### Point defects in crystals that contain selenium: gap between filled and empty levels, defect formation energy and maximum shift of a host atom

Below are PBE+D3(BJ) results for 10 point defects in crystals that contain selenium. The calculations were run in GPAW and give the gap between filled and empty levels, defect formation energy and maximum shift of a host atom of each crystal.

| crystal | crystal structure | defect | gap between filled and empty levels (eV) | defect formation energy (eV) | max. shift of a host atom (Å) |
|---|---|---|---|---|---|
| Al2SeS | R3m | S-on-Se antisite, cell of 28 atoms | 1.28 | -0.6 | 0.05 |
| Ga3InTeSe3 | P1 | Se-on-Te antisite (site 1 of 2), cell of 32 atoms | 0.39 | -0.5 | 0.07 |
| W4Se3S5 | P3m1 | W interstitial, cell of 37 atoms | 0.00 | 3.3 | 1.44 |
| Ga2SeS | P3m1 | Ga-on-Se antisite (site 2 of 2), cell of 32 atoms | 0.00 | 3.1 | 0.14 |
| ZrHfSe4 | P-3m1 | H interstitial, cell of 25 atoms | 0.00 | 0.9 | 0.20 |
| Ga4Se3S | P3m1 | Ga-on-S antisite, cell of 32 atoms | 0.00 | 3.2 | 0.12 |
| TiSnSe4 | P3m1 | Se-on-Sn antisite, cell of 24 atoms | 0.00 | 1.4 | 0.04 |
| MoSeS | P-6m2 | H interstitial, cell of 25 atoms | 0.00 | 0.9 | 0.05 |
| Mo2TeSe3 | Pmn2_1 | Se-on-Mo antisite (next to 6 Se), cell of 24 atoms | 0.00 | 5.0 | 0.57 |
| HfSe2 | CdI2 type | Se vacancy, +1.5% biaxial strain in the (0001) plane, cell of 26 atoms | 0.00 | 1.5 | 0.33 |

The maximum shift of a host atom of the W interstitial in W4Se3S5 is the largest in this set, at 1.44 Å. At the other end, the Se-on-Sn antisite in TiSnSe4 has a maximum shift of a host atom of 0.04 Å. In this table, defect formation energy and maximum shift of a host atom mostly rise together. A few crystals may depart from this. The Se-on-Sn antisite in TiSnSe4 and the Se-on-Te antisite in Ga3InTeSe3 run against this trend. The Se-on-Sn antisite in TiSnSe4 has the higher defect formation energy (1.4 eV against -0.5 eV). Yet its maximum shift of a host atom is smaller, at 0.04 Å against 0.07 Å.

Only neutral defects are included. Their energies assume that atoms are exchanged with the pure elements.